## Worked example: volume per atom, net spin moment per atom and Debye temperature of crystals of space group P-31m

For this exercise we calculated the volume per atom, net spin moment per atom and Debye temperature of 6 crystals of space group P-31m with r2SCAN, using the unnamed code, and collected the results in the table.

| crystal | volume per atom (Å³) | net moment per atom (μB) | elastic Debye temperature (K) |
|---|---|---|---|
| Mn2FeP6C6 | 16.734 | 0.133 | 430.3 |
| Mn2ZnO6 | 9.631 | 0.444 | 538.5 |
| Ni2Rh7 | 13.206 | 0.481 | 474.8 |
| Mn2FeC6N6 | 13.315 | 0.667 | 481.6 |
| Co7Ni2 | 10.674 | 1.569 | 494.9 |
| Mn2N | 9.954 | 1.669 | 639.6 |

The Debye temperature is highest for Mn2N, at 639.6 K, and lowest for Mn2FeP6C6, at 430.3 K. Compare the Debye temperature with the volume per atom: where the first is higher, the second is usually smaller. A counterexample is found in Mn2FeC6N6 and Ni2Rh7: 481.6 K against 474.8 K in Debye temperature, so Mn2FeC6N6 has the higher Debye temperature, but 13.315 Å³ against 13.206 Å³ in volume per atom, so its volume per atom is larger.